Calculated band gaps of crystals of space group C2

We calculate the band gaps of 15 crystals of space group C2. We use LDA and run the calculations in GPAW. The table below shows the results. The geometries are those relaxed with PBEsol, not with the method used for the values. The mean atomic mass is not a calculated result. It follows from the formula alone.

```
crystal        band gap (eV)  mean atomic mass (u)
TaNb3Bi4                 0.0                 161.9
ZnCdCu4Ge2Te8            0.0                  99.9
Zn6Te4SeS                1.0                  84.5
Cd2Ge2As3P               0.0                  78.2
HfW2O6                   0.3                  71.4
CrCdSi                   0.0                  64.2
Zr2Hf2TiAlN6             0.0                  58.2
Ti2Si3Ge                 0.0                  42.1
Al2BBiO6                 3.5                  37.0
Si3PbO8                  1.9                  35.0
ZrTiO4                   3.5                  33.8
KNa2Ti2AgO6              1.8                  32.1
ScInSi2O7                3.4                  29.8
Ti2GeO6                  3.8                  29.4
GeC3O8                   4.1                  19.7
```

Crystals with a higher mean atomic mass mostly have a smaller band gap. Ti2Si3Ge has a mean atomic mass of 42.1 u and a band gap of 0.0 eV. Zn6Te4SeS has a higher mean atomic mass, 84.5 u. Its band gap, 1.0 eV, is nonetheless larger. This pair goes against the trend. We see the same break with Al2BBiO6 and KNa2Ti2AgO6. For Al2BBiO6, the mean atomic mass is 37.0 u and the band gap is 3.5 eV. For KNa2Ti2AgO6, the mean atomic mass is 32.1 u and the band gap is 1.8 eV. So Al2BBiO6 has the higher mean atomic mass, yet its band gap is larger. The mean band gap is 2.8 eV for the 8 crystals that contain oxygen and 0.1 eV for all others. Expect the band gaps from LDA to be smaller than measured ones, as they usually are.